Below are 10 crystals that contain tantalum. For each, effective electron mass, formation energy, band gap and effective hole mass were calculated with PBE, using VASP. Limitation: the calculations do not establish that each crystal can be made. Some are purely hypothetical.

\begin{tabular}{lrrrrr}
\hline
crystal & structure & electron mass (mₑ) & formation energy (eV/atom) & band gap (eV) & hole mass (mₑ) \\
\hline
ScTaO4 & I-4m2 & 0.50 & -3.1994 & 2.71 & 1.88 \\
Y2TaNbO8 & P1 & 1.79 & -3.1588 & 2.86 & 1.91 \\
Y2TaNbO8 & Immm & 1.06 & -3.1107 & 2.31 & 2.37 \\
TaAlO4 & I4\_1md & 1.22 & -2.8975 & 2.62 & 1.88 \\
SrLi2Ta2O7 & I4/mmm & 0.43 & -2.8216 & 2.19 & 1.59 \\
Ta2ZnO6 & P4\_2/mnm & 0.95 & -2.5369 & 2.85 & 1.98 \\
YTaPb2O6 & Pmm2 & 0.41 & -2.3352 & 2.12 & 0.73 \\
MgTa2SnO8 & Amm2 & 1.02 & -2.3166 & 2.19 & 1.53 \\
Li16Ta2N8O & R-3 & 0.80 & -0.9519 & 3.41 & 2.83 \\
NaLiTaNbSe6 & R3 & 0.42 & -0.7305 & 0.59 & 0.63 \\
\hline
\end{tabular}

The band gap is largest for Li16Ta2N8O (3.41 eV) and smallest for NaLiTaNbSe6 (0.59 eV). Where the band gap is larger, the effective hole mass is mostly larger too.

Compare ScTaO4 and Y2TaNbO8 (Immm). For ScTaO4, the band gap is 2.71 eV, for Y2TaNbO8 (Immm) it is 2.31 eV. So the band gap of ScTaO4 is larger. But the effective hole mass of ScTaO4, 1.88 mₑ, is smaller than that of Y2TaNbO8 (Immm), 2.37 mₑ. Of the crystals in the table, 3 contain niobium. Mean band gap of this group: 1.92 eV. Mean band gap of the others: 2.58 eV.